This brief covers 8 crystals of space group Fm-3m. For each, it gives formation energy, Poisson's ratio, lattice parameter a and Debye temperature. The values come from AM05 calculations run in SIESTA.

| crystal | formation energy (eV/atom) | Poisson's ratio | a (Å) | elastic Debye temperature (K) |
|---|---|---|---|---|
| LiAg7 | -0.06 | 0.33 | 8.09 | 259.4 |
| CsRbCd2Br6 | -1.35 | 0.29 | 11.10 | 167.0 |
| Ba6GeSnO2 | -1.49 | 0.22 | 10.79 | 233.0 |
| K2TaSbO6 | -2.08 | 0.21 | 8.01 | 624.7 |
| RbKCd2F6 | -2.46 | 0.32 | 8.88 | 295.3 |
| Sr2TiSnO6 | -2.76 | 0.24 | 8.00 | 603.3 |
| Ba2TaAlO6 | -3.11 | 0.24 | 7.97 | 538.0 |
| Ba2NbAlO6 | -3.15 | 0.24 | 7.96 | 590.6 |

The trend is negative. A larger lattice parameter a usually comes with a lower Debye temperature. Not every pair fits. For K2TaSbO6, the lattice parameter a is 8.01 Å, larger than the 7.97 Å of Ba2TaAlO6. Its Debye temperature of 624.7 K is higher than the 538.0 K of Ba2TaAlO6. For Debye temperature, K2TaSbO6 leads with 624.7 K. CsRbCd2Br6 comes last with 167.0 K.